Point defects in crystals that contain indium compared by maximum shift of a host atom, defect formation energy and outward shift of the neighbours

We report here the maximum shift of a host atom, defect formation energy and outward shift of the neighbours of 9 point defects in crystals that contain indium. Each value comes from a PBEsol calculation run in VASP.

\begin{tabular}{lrrrrr}
\hline
crystal & crystal structure & defect & max. shift of a host atom (Å) & defect formation energy (eV) & mean outward shift of neighbours (Å) \\
\hline
YSc2InN4 & I-4m2 & Y-on-In antisite, cell of 32 atoms & 0.0 & -4.107 & -0.01 \\
InN & I4/mmm & N vacancy, −2.4\% biaxial strain in the (001) plane, cell of 31 atoms & 0.1 & 1.800 & 0.01 \\
GaIn3As2P2 & Pm & In-on-Ga antisite, cell of 32 atoms & 0.1 & 0.063 & 0.14 \\
Ga3InN4 & P3m1 & Ga vacancy (site 3 of 3), cell of 31 atoms & 0.2 & 6.955 & 0.21 \\
Ga3In2Sb2P3 & R3m & Sb-on-Ga antisite (next to 4 P), cell of 30 atoms & 0.3 & 1.481 & 0.20 \\
GaIn2SbP2 & P3m1 & In vacancy (next to 1 P and 3 Sb), cell of 23 atoms & 0.6 & 1.042 & -0.47 \\
Ga2InSbP2 & P3m1 & Sb vacancy, cell of 23 atoms & 0.6 & 0.273 & -0.31 \\
Sc2AlInN4 & R-3m & Sc vacancy, cell of 31 atoms & 0.1 & 8.997 & 0.12 \\
MnInO3 & P6\_3/mmc & Mn vacancy, cell of 29 atoms & 0.4 & 2.993 & 0.29 \\
\hline
\end{tabular}

The mean maximum shift of a host atom is 0.2 Å for the crystals outside the group of 3 that contain antimony, and 0.5 Å within that group. For these crystals, knowing the maximum shift of a host atom says little about the outward shift of the neighbours.